Calculated surface energy and electron affinity for films with (110) faces

Listed below are 15 films with (110) faces together with their surface energy and electron affinity, as obtained from calculations with LDA in SIESTA 5.4.2.

| crystal | crystal structure | film | surface energy (J/m²) | electron affinity (eV) |
|---|---|---|---|---|
| NaH(110) | rock salt | 8.5 Å | 0.60 | 1.5 |
| CaH2(110) | fluorite | 5.7 Å | 0.78 | 1.9 |
| ScAlN2(110) | P4/mmm | 10.7 Å | 1.39 | 2.6 |
| CaTe(110) | rock salt | 6.7 Å | 0.89 | 2.9 |
| MgF2(110) | rutile | 13.1 Å | 0.94 | 3.1 |
| GeSnSe2(110) | Cmc2_1 | 8.3 Å | 0.42 | 3.9 |
| CdSe(110) | zinc blende | 4.3 Å | 0.42 | 4.0 |
| HfSiO4(110) | I4_1/amd | 4.7 Å | 1.79 | 4.0 |
| TaC(110) | zinc blende | 6.7 Å | 2.66 | 4.1 |
| GaAs(110) | zinc blende | 8.0 Å | 0.80 | 4.1 |
| InAs(110) | zinc blende | 8.8 Å | 0.65 | 4.2 |
| CuBr(110) | zinc blende | 10.1 Å | 0.18 | 4.2 |
| InAlN2(110) | I-42d | 8.2 Å | 2.22 | 4.3 |
| HgSe(110) | zinc blende | 8.7 Å | 0.36 | 4.7 |
| InN(110) | zinc blende | 8.8 Å | 1.65 | 4.9 |

Of all crystals listed, TaC(110) shows the highest surface energy (2.66 J/m²). At the other end of the range stands CuBr(110), with 0.18 J/m². No clear relation between electron affinity and surface energy can be seen in this table. Averaged over the 3 crystals that contain nitrogen, the surface energy is 1.75 J/m². The average for the other crystals is 0.87 J/m².